The table below lists the Young's modulus, maximum zone-centre phonon frequency without LO shift, bulk modulus and density of 13 crystals that contain iron, all calculated with PET-OMat-S in UPET 0.3.1.

```
crystal       structure  Young's modulus (GPa)  max. phonon at Γ, no LO shift (cm⁻¹)  bulk modulus (GPa)  density (g/cm³)
La2Ga4FeNi         Amm2                     97                                255.07               74.15              6.9
Fe3Cu4Pd3Pt2       P2/m                    147                                221.99              154.73             11.5
FeCoN2            P-4m2                    137                                610.83              258.84              6.2
FeCo8Ni3          P-31m                    232                                274.07              156.85              8.9
ThAl8Fe4         I4/mmm                    201                                348.53              120.49              5.7
Fe6CoGe          P4/mmm                    172                                301.01              143.09              8.3
MgFePd             Imma                    116                                302.57              101.64              6.5
Fe2Ni3Au3          Pmmm                    121                                215.37              162.34             13.1
Fe3Ni5Pt8          Amm2                    265                                274.42              194.82             15.9
FePdPt2            Pmmm                    195                                215.08               74.03             16.1
FeCoNi             I4mm                    154                                258.74              171.26              8.6
MnFe2Ni2         P4/mmm                    207                                273.41              140.59              8.4
FeCo2NiB2          Fmm2                    272                                512.81              244.86              8.0
```

The highest density belongs to FePdPt2 (16.1 g/cm³). The lowest density belongs to ThAl8Fe4 (5.7 g/cm³). The density and the maximum zone-centre phonon frequency without LO shift mostly move in opposite directions here. Fe3Ni5Pt8 and La2Ga4FeNi go against this. Although Fe3Ni5Pt8 has the higher density of the two, 15.9 g/cm³ against 6.9 g/cm³, its maximum zone-centre phonon frequency without LO shift is higher, 274.42 cm⁻¹ against 255.07 cm⁻¹.